We used SevenNet 0.13.0 with SevenNet-l3i5 to calculate the change in volume per atom and distance to the site's neighbours of 7 point defects in crystals that contain mercury, and the table summarizes what came out.

\begin{tabular}{lrrrr}
\hline
crystal & crystal structure & defect & change in volume (\%) & mean distance to neighbours (Å) \\
\hline
Zn3HgS4 & P3m1 & 16.7\% Au & 1.8 & 2.46 \\
Hg5Te3Se2 & R3m & Ag-doped, cell of 30 atoms & -0.8 & 2.80 \\
Mg3Zn2HgO6 & C2 & F-doped, cell of 36 atoms & 1.0 & 2.12 \\
Zn3Hg3TeSe5 & P3m1 & 6.67\% Bi & 0.4 & 2.87 \\
MnHgTe2 & P-4m2 & In-doped, cell of 32 atoms & 0.0 & 2.87 \\
CdHgS2 & Pmm2 & 8.33\% As & 1.4 & 2.59 \\
ZnHgSe2 & R3m & Al-doped, −1\% biaxial strain in the (0001) plane, cell of 28 atoms & -1.1 & 2.42 \\
\hline
\end{tabular}

The largest change in volume per atom in the table belongs to Zn3HgS4 with 16.7% Au, at 1.8 %, while Al-doped ZnHgSe2 has the smallest, at -1.1 %. We see no clear connection between the distance to the site's neighbours and the change in volume per atom among these crystals. The mean change in volume per atom is -0.5 % among the 3 crystals that contain selenium and 1.1 % among those that do not.